**Overview of effective electron mass, volume per atom and band gap in crystals of space group P2_1/c**

The table lists the effective electron mass, volume per atom and band gap of 8 crystals of space group P2_1/c, calculated with PBEsol in VASP 6.6.1. The mean atomic mass is not a calculated result but follows directly from the formula.

| crystal | electron mass (mₑ) | mean atomic mass (u) | volume per atom (Å³) | band gap (eV) |
|---|---|---|---|---|
| KLa2TaO6 | 0.928 | 59 | 15.37 | 4.1 |
| Zn3P2O8 | 0.427 | 30 | 12.33 | 3.6 |
| LuYAl2O6 | 0.379 | 41 | 11.90 | 2.8 |
| Bi2O3 | 0.989 | 93 | 16.22 | 2.1 |
| CuBO2 | 1.204 | 27 | 11.10 | 1.6 |
| LaCuS2 | 0.467 | 67 | 19.81 | 1.2 |
| Ba2ZrHfS6 | 0.275 | 74 | 24.04 | 1.0 |
| K5SnAs3 | 0.131 | 60 | 32.02 | 0.6 |

The band gap mostly decreases as the volume per atom increases, with some exceptions. One exception is KLa2TaO6 compared with CuBO2. Its volume per atom of 15.37 Å³ exceeds the 11.10 Å³ of CuBO2, while its band gap of 4.1 eV is larger than the 1.6 eV of CuBO2. Averaged over the 5 crystals that contain oxygen, the band gap is 2.8 eV. For the rest of the table the mean is 0.9 eV.